## Films that contain selenium: surface energy and band gap

The table lists the surface energy and band gap of 16 films that contain selenium, calculated with r2SCAN in the unnamed code.

| crystal | crystal structure | film | surface energy (J/m²) | band gap (eV) |
|---|---|---|---|---|
| PdAsSe(110) | P2_13 | 12.9 Å | 0.75 | 0.000 |
| TiSe(11-20) | NiAs type | 5.0 Å | 0.93 | 0.000 |
| PbSe(001) | rock salt | 9.4 Å | 0.28 | 1.078 |
| Pb2TeSe(001) | C2/m | 21.8 Å | 0.33 | 0.777 |
| Cd3Hg2Se2S3(11-20) | R3m | 8.6 Å | 0.31 | 1.437 |
| Ba2HfSe4(100) | I4/mmm | 5.1 Å | 0.33 | 2.025 |
| CuGeAsSe(11-20) | R3m | 3.9 Å | 0.44 | 1.126 |
| Cd5TeSeS3(11-20) | R3m | 6.4 Å | 0.38 | 1.954 |
| BeAg2SnSe4(100) | I-4 | 11.8 Å | 0.75 | 0.000 |
| HfSe2(001) | P2_1/c | 6.6 Å | 0.35 | 1.719 |
| CdSe(110) | rock salt | 8.0 Å | 0.54 | 0.443 |
| Al2CuAsSe2(100) | I-4m2 | 3.9 Å | 0.52 | 1.221 |
| Cd2Hg2Te3Se(11-20) | R3m | 9.3 Å | 0.19 | 1.247 |
| ZnCdSeS(11-20) | R3m | 10.0 Å | 0.29 | 1.976 |
| Ag2SeO4(001) | Fddd | 6.3 Å | 0.36 | 1.572 |
| Be3CdSeS3(11-20) | R3m | 9.0 Å | 0.19 | 2.244 |

In general, where the band gap is larger, the surface energy is lower. One exception is Cd5TeSeS3(11-20) compared with PbSe(001). Its band gap is larger (1.954 eV against 1.078 eV), while its surface energy is higher (0.38 J/m² against 0.28 J/m²). The 4 crystals that contain sulfur have a mean surface energy of 0.29 J/m², the others 0.48 J/m².